## Computed density and volume per atom for crystals of space group P3m1

The density and volume per atom of the 11 crystals of space group P3m1 in the following table are calculated values, obtained with SevenNet-l3i5 as implemented in SevenNet 0.13.0. The mean atomic mass needs no calculation of the crystal and is obtained from the formula alone.

```
crystal     density (g/cm³)  volume per atom (Å³)  mean atomic mass (u)
Al5GaP6               2.591                20.850                  32.5
Li2ZnSi3              2.894                15.635                  27.3
AlGa5P6               3.720                20.886                  46.8
Si2GeC3               3.957                11.528                  27.5
Al2GaSb2As            4.333                28.237                  73.7
TiCrAlC               4.613                12.497                  34.7
Ga3As2P               4.763                22.662                  65.0
B3As2N                4.894                11.100                  32.7
Ce2AsN                6.145                24.939                  92.3
HgCdTe2               6.414                36.776                 142.1
Al3CoNiRu             6.707                12.364                  49.9
```

Of all the crystals in the table, HgCdTe2 shows the largest volume per atom (36.776 Å³) and B3As2N the smallest (11.100 Å³). The volume per atom and the mean atomic mass tend to rise together: where the volume per atom is larger, the mean atomic mass is mostly higher too. Al5GaP6 and Al3CoNiRu go against this: Al5GaP6 has the larger volume per atom of the two (20.850 Å³ against 12.364 Å³), yet its mean atomic mass is lower (32.5 u against 49.9 u). The comparison of Li2ZnSi3 with B3As2N yields an exception too, because the volume per atom of Li2ZnSi3 is larger (15.635 Å³ against 11.100 Å³) and yet its mean atomic mass is lower, 27.3 u as opposed to 32.7 u for B3As2N.